Using VASP with RPBE, we computed the volume per atom and density of 14 crystals of space group P6_3/mmc, and the table reports the results. The mean atomic mass needs no calculation, since it follows from the chemical formula alone.

```
crystal  volume per atom (Å³)  density (g/cm³)  mean atomic mass (u)
Ni                      11.24              8.7                 58.69
Ga                      19.70              5.9                 69.72
Cr                      12.15              7.1                 52.00
Al                      16.87              2.7                 26.98
Ca                      44.57              1.5                 40.08
Ir                      14.74             21.7                192.22
Mn                      11.13              8.2                 54.94
Sr                      58.55              2.5                 87.62
V                       14.23              5.9                 50.94
Be                       8.11              1.8                  9.01
Pb                      33.24             10.4                207.20
Ag                      18.67              9.6                107.87
W                       16.74             18.2                183.84
Mg                      23.76              1.7                 24.30
```

A higher mean atomic mass is mostly accompanied by a higher density in this set, though not in every case. Compared with Cr, Sr has a higher mean atomic mass (87.62 u versus 52.00 u) but a density that is lower (2.5 g/cm³ versus 7.1 g/cm³), contrary to the general tendency. The lower density of Sr compared with Cr, despite its heavier atoms, follows from the volume per atom. Each atom in Sr occupies 58.55 Å³, while in Cr it occupies only 12.15 Å³, and since density is mean atomic mass over volume per atom, this outweighs the difference in mass. The same kind of deviation appears for Ga relative to Mn, since Ga combines a higher mean atomic mass (69.72 u, compared with 54.94 u) with a lower density (5.9 g/cm³, compared with 8.2 g/cm³). Density is the mean atomic mass divided by the volume per atom. Compared with Mn, Ga has the heavier atoms but also the larger volume per atom, 19.70 Å³ against 11.13 Å³. The larger volume is what makes Ga the less dense crystal. Among these crystals, Ir has the highest density, 21.7 g/cm³, and Ca the lowest, 1.5 g/cm³.